The table below lists the defect formation energy and gap between filled and empty levels of 9 point defects in crystals that contain phosphorus, all calculated with PBEsol in GPAW 26.7.0.

\begin{tabular}{lrrrr}
\hline
crystal & crystal structure & defect & defect formation energy (eV) & gap between filled and empty levels (eV) \\
\hline
Ti4PbP6O24 & R-3 & Ti vacancy (site 2 of 2), cell of 34 atoms & 16.944 & 0.00 \\
Al5SbAs3P & Cm & Al vacancy (next to 2 As and 2 P), cell of 29 atoms & 4.053 & 0.00 \\
Al4As3P & P-43m & As interstitial, cell of 65 atoms & 3.245 & 0.12 \\
Al3AsP2 & P3m1 & P interstitial, −1.2\% biaxial strain in the (0001) plane, cell of 25 atoms & 3.210 & 0.00 \\
CsPH2O4 & P2\_1/m & H vacancy (1-fold site), cell of 31 atoms & 3.129 & 0.35 \\
In4SbAs2P & R3m & P vacancy, cell of 31 atoms & 2.114 & 0.00 \\
AlBP2 & R3m & B-on-Al antisite, cell of 28 atoms & 0.044 & 0.66 \\
Al10Sb5As4P & P1 & P-on-As antisite (site 4 of 4), cell of 40 atoms & -0.144 & 0.95 \\
Al2In2AsP3 & Pm & Al-on-In antisite (next to 1 As and 3 P), cell of 32 atoms & -0.727 & 0.98 \\
\hline
\end{tabular}

On the whole, a larger gap between filled and empty levels goes with a lower defect formation energy in this table. An exception to the tendency is found in the As interstitial in Al4As3P and the P vacancy in In4SbAs2P, where the gap between filled and empty levels is larger for the As interstitial in Al4As3P (0.12 eV versus 0.00 eV) while the defect formation energy of the As interstitial in Al4As3P is higher (3.245 eV versus 2.114 eV). All defects considered here are neutral. Their energies refer to atoms exchanged with the pure elements.